## Calculated work function, density of states near the Fermi level and surface energy of films with (111) faces

This report covers 11 films with (111) faces. Their work function, density of states near the Fermi level and surface energy were obtained from PBE calculations carried out in SIESTA and are given in the following table.

```
crystal     crystal structure    film  work function (eV)  DOS within 0.2 eV of the Fermi level (states/eV per atom)  surface energy (J/m²)
Au(111)                   fcc  21.6 Å                 5.0                                                       0.30                   1.03
Cu3Pt(111)         Cu3Au type   8.6 Å                 5.0                                                       0.35                   1.66
Al3Ni(111)         Cu3Au type  11.1 Å                 3.9                                                       0.39                   0.73
InAg3(111)         Cu3Au type   9.8 Å                 4.2                                                       0.42                   0.69
LuGa3(111)         Cu3Au type   9.8 Å                 3.9                                                       0.43                   0.94
Al(111)                   fcc  16.3 Å                 3.8                                                       0.44                   0.94
FeNi3(111)         Cu3Au type   6.1 Å                 4.9                                                       0.89                   2.31
NbRu3(111)         Cu3Au type  11.2 Å                 4.3                                                       1.21                   2.37
Fe3Pt(111)         Cu3Au type   6.5 Å                 4.7                                                       1.25                   2.12
Fe3Pd(111)         Cu3Au type   4.3 Å                 4.5                                                       1.30                   2.02
Ir(111)                   fcc   6.7 Å                 4.9                                                       1.33                   2.68
```

The values of density of states near the Fermi level are bounded by those of Ir(111) and Au(111), at 1.33 states/eV per atom and 0.30 states/eV per atom respectively. On the whole, density of states near the Fermi level and surface energy move in the same direction across the table, although individual crystals depart from this. InAg3(111) and Au(111) form an exception: the higher density of states near the Fermi level belongs to InAg3(111) (0.42 states/eV per atom, compared with 0.30 states/eV per atom), whereas its surface energy (0.69 J/m²) is lower than that of Au(111) (1.03 J/m²). For the 3 entries that contain iron, the mean density of states near the Fermi level amounts to 1.15 states/eV per atom, as against 0.61 states/eV per atom for the remainder.